### Calculated density of states near the Fermi level, work function and energy above the bulk across sheets that contain tungsten

The table lists the density of states near the Fermi level, work function and energy above the bulk of 6 sheets that contain tungsten, which we calculate with rev-vdW-DF2 in Quantum ESPRESSO.

| crystal | form | DOS within 0.2 eV of the Fermi level (states/eV per atom) | work function (eV) | energy above the bulk (J/m²) |
|---|---|---|---|---|
| ReWS4 | single layer | 0.49 | 4.62 | 0.4 |
| HfWSe4 | single layer | 0.56 | 5.73 | 0.4 |
| NbWTe4 | 2 layers | 0.59 | 5.22 | 0.4 |
| VWMoS6 | 2 layers | 0.42 | 6.03 | 0.5 |
| ReW2S6 | 2 layers | 0.51 | 4.25 | 0.4 |
| Zr2TiWSe8 | single layer | 0.55 | 5.23 | 0.4 |

The table places NbWTe4 at the top in density of states near the Fermi level, with 0.59 states/eV per atom, and VWMoS6 at the bottom, with 0.42 states/eV per atom. A higher density of states near the Fermi level tends to go with a lower energy above the bulk in this set.